The values in this table are calculated volume per atom, Poisson's ratio, longitudinal speed of sound and bulk modulus for 10 crystals that contain aluminium, obtained with PET-OMAD-S as implemented in UPET 0.3.1.

```json
[
  {"crystal": "Sc3AlN4 (Pm-3m)", "volume per atom (Å³)": 10.554, "Poisson's ratio": 0.1904, "longitudinal speed of sound (km/s)": 10.10, "bulk modulus (GPa)": 214.34},
  {"crystal": "Al2In3BN6 (P31m)", "volume per atom (Å³)": 11.976, "Poisson's ratio": 0.3019, "longitudinal speed of sound (km/s)": 6.91, "bulk modulus (GPa)": 168.99},
  {"crystal": "AlGa3In2N6 (Cm)", "volume per atom (Å³)": 12.530, "Poisson's ratio": 0.2882, "longitudinal speed of sound (km/s)": 6.65, "bulk modulus (GPa)": 162.80},
  {"crystal": "AlRu (P2_13)", "volume per atom (Å³)": 13.663, "Poisson's ratio": 0.3243, "longitudinal speed of sound (km/s)": 6.17, "bulk modulus (GPa)": 193.47},
  {"crystal": "GaAlP2 (P-4m2)", "volume per atom (Å³)": 20.294, "Poisson's ratio": 0.2702, "longitudinal speed of sound (km/s)": 6.54, "bulk modulus (GPa)": 80.56},
  {"crystal": "AlGa2In2P5 (R3m)", "volume per atom (Å³)": 22.263, "Poisson's ratio": 0.2851, "longitudinal speed of sound (km/s)": 5.43, "bulk modulus (GPa)": 72.48},
  {"crystal": "Al2InAs3 (I-4m2)", "volume per atom (Å³)": 24.548, "Poisson's ratio": 0.2914, "longitudinal speed of sound (km/s)": 4.82, "bulk modulus (GPa)": 62.58},
  {"crystal": "AlIn3As4 (P-43m)", "volume per atom (Å³)": 26.803, "Poisson's ratio": 0.2974, "longitudinal speed of sound (km/s)": 4.22, "bulk modulus (GPa)": 56.99},
  {"crystal": "AlGaBiAs (P3m1)", "volume per atom (Å³)": 27.050, "Poisson's ratio": 0.3031, "longitudinal speed of sound (km/s)": 3.71, "bulk modulus (GPa)": 50.20},
  {"crystal": "AlIn2Sb3 (Imm2)", "volume per atom (Å³)": 32.586, "Poisson's ratio": 0.2867, "longitudinal speed of sound (km/s)": 3.78, "bulk modulus (GPa)": 45.43}
]
```

A larger volume per atom is, as a rule, accompanied by a lower longitudinal speed of sound. Compare GaAlP2 and AlRu: the volume per atom is 20.294 Å³ for GaAlP2 and 13.663 Å³ for AlRu, while the longitudinal speed of sound is 6.54 km/s and 6.17 km/s. So the crystal with the larger volume per atom here has the higher longitudinal speed of sound.